Crystals of three elements: maximum atomic spin moments

I ran LDA+U calculations in VASP 6.6.1 for 13 crystals of three elements, and the table collects the resulting maximum atomic spin moments. All structures were first relaxed with PBEsol, and the calculations start from those. I include the mean atomic mass for reference. It depends only on the formula.

```
crystal,structure,mean atomic mass (u),max. spin moment of an atom (μB)
ZnCr2O4,I4_1/amd,33.3,2.867
MnAs2O6,P-31m,33.4,4.605
Nb2MnO6,P4_2/mnm,37.4,4.485
Ga2CuO4,spinel,38.1,0.556
MnSnO3,R-3,44.3,4.609
FeSbO3,R3c,45.1,4.219
CuSnO3,C2/m,46.1,0.647
CuRh2O4,spinel,47.6,0.123
CdCoO2,R-3m,50.8,2.716
LuCrO3,Pnma,55.0,2.826
CsCrCl3,C2/m,58.3,3.781
MnCd2S3,Imm2,62.7,4.446
Rb3CrBr6,I4/mmm,78.8,3.100
```

The maximum atomic spin moment tells me little about the mean atomic mass here. The two do not seem to be related in any clear way. MnSnO3 has the largest maximum atomic spin moment here (4.609 μB), while CuRh2O4 sits at the other end with 0.123 μB. Splitting the table in two, I get a mean maximum atomic spin moment of 0.442 μB for the 3 crystals that contain copper and of 3.765 μB for the rest. I find Nb2MnO6 and MnCd2S3 close in maximum atomic spin moment (4.485 μB and 4.446 μB) but well apart in mean atomic mass (37.4 u and 62.7 u).